Calculated surface energy and band gap of films that contain cadmium

The table lists surface energy and band gap for 10 films that contain cadmium, calculated with LDA in GPAW 26.7.0.

```json
[
  {"crystal": "Cd2TeS(11-20)", "crystal structure": "P3m1", "film": "4.3 Å", "surface energy (J/m²)": 0.303, "band gap (eV)": 2.219},
  {"crystal": "CdS(001)", "crystal structure": "rock salt", "film": "13.5 Å", "surface energy (J/m²)": 0.484, "band gap (eV)": 0.000},
  {"crystal": "CdO(001)", "crystal structure": "rock salt", "film": "20.9 Å", "surface energy (J/m²)": 0.850, "band gap (eV)": 0.000},
  {"crystal": "LiCd(311)", "crystal structure": "Fd-3m", "film": "7.8 Å", "surface energy (J/m²)": 0.955, "band gap (eV)": 0.000},
  {"crystal": "ZnCd2Te2Se(010)", "crystal structure": "Imm2", "film": "6.5 Å", "surface energy (J/m²)": 0.429, "band gap (eV)": 1.061},
  {"crystal": "CdSe(10-10)", "crystal structure": "wurtzite", "film": "7.4 Å", "surface energy (J/m²)": 0.382, "band gap (eV)": 1.221},
  {"crystal": "Cd2SeS(100)", "crystal structure": "Pmn2_1", "film": "6.2 Å", "surface energy (J/m²)": 0.467, "band gap (eV)": 1.794},
  {"crystal": "CdPbTeSe(11-20)", "crystal structure": "R3m", "film": "4.2 Å", "surface energy (J/m²)": 0.290, "band gap (eV)": 1.258},
  {"crystal": "Mg3Cd(111)", "crystal structure": "Cu3Au type", "film": "12.5 Å", "surface energy (J/m²)": 0.642, "band gap (eV)": 0.000},
  {"crystal": "Mg2CdO3(10-10)", "crystal structure": "P-3m1", "film": "10.6 Å", "surface energy (J/m²)": 2.648, "band gap (eV)": 0.000}
]
```

- Separating the 3 crystals that contain tellurium from the others gives mean band gaps of 1.513 eV and 0.431 eV, respectively.
- Band gap and surface energy tend to move in opposite directions here. Crystals with a larger band gap mostly show a lower surface energy.
- Compared with CdSe(10-10), Cd2SeS(100) has a larger band gap (1.794 eV against 1.221 eV) but a higher surface energy (0.467 J/m² against 0.382 J/m²), contrary to the tendency.